Here we compare 15 films with (010) faces. For each one the table gives the minimum direct gap, electron affinity and ionisation energy. The values come from HSE06@PBE calculations in GPAW. The geometries are those relaxed with PBEsol, not with the method used for the values.

| crystal | crystal structure | film | minimum direct gap (eV) | electron affinity (eV) | ionisation energy (eV) |
|---|---|---|---|---|---|
| NaLiSb2Se4(010) | Cm | 11.5 Å | 0.9 | 4.14 | 5.049 |
| Ge2SnTe2Se(010) | Cm | 6.3 Å | 1.1 | 4.05 | 4.791 |
| AlGaIn2P4(010) | Cm | 6.0 Å | 1.8 | 4.20 | 5.979 |
| Ta3N5(010) | Cmcm | 10.2 Å | 2.6 | 4.27 | 6.856 |
| MgSnO2(010) | P2_1/m | 7.1 Å | 2.7 | 2.59 | 5.326 |
| Hf2WO6(010) | – | 8 Å, W at the surface | 2.9 | 3.24 | 6.088 |
| ZnGeN2(010) | P2_1/c | 12.7 Å | 2.9 | 3.91 | 6.825 |
| MgZnO2(010) | – | 11 Å, Mg at the surface | 3.5 | 3.19 | 6.683 |
| LiC(010) | Immm | 12.1 Å | 4.1 | 3.18 | 7.175 |
| Mg3Zn2O5(010) | Immm | 8.5 Å | 4.2 | 2.32 | 6.526 |
| NaHO(010) | P2_1/m | 8.4 Å | 4.3 | 1.34 | 5.647 |
| TaAlO4(010) | Pbcn | 11.3 Å | 5.4 | 2.99 | 8.333 |
| CaPbF4(010) | P2_1/m | 5.6 Å | 6.1 | 1.39 | 7.376 |
| K3Na2Cl5(010) | Immm | 12.1 Å | 6.2 | 1.07 | 7.318 |
| SrCl2(010) | Pnnm | 6.6 Å | 6.5 | 2.11 | 8.567 |

The table shows a trend. The minimum direct gap is usually smaller in crystals whose electron affinity is larger. An exception is MgZnO2(010) against MgSnO2(010). Its electron affinity is larger (3.19 eV against 2.59 eV), yet its minimum direct gap is larger (3.5 eV against 2.7 eV). The electron affinity of Ta3N5(010) is 4.27 eV. This is the largest value here. The smallest value belongs to K3Na2Cl5(010), at 1.07 eV.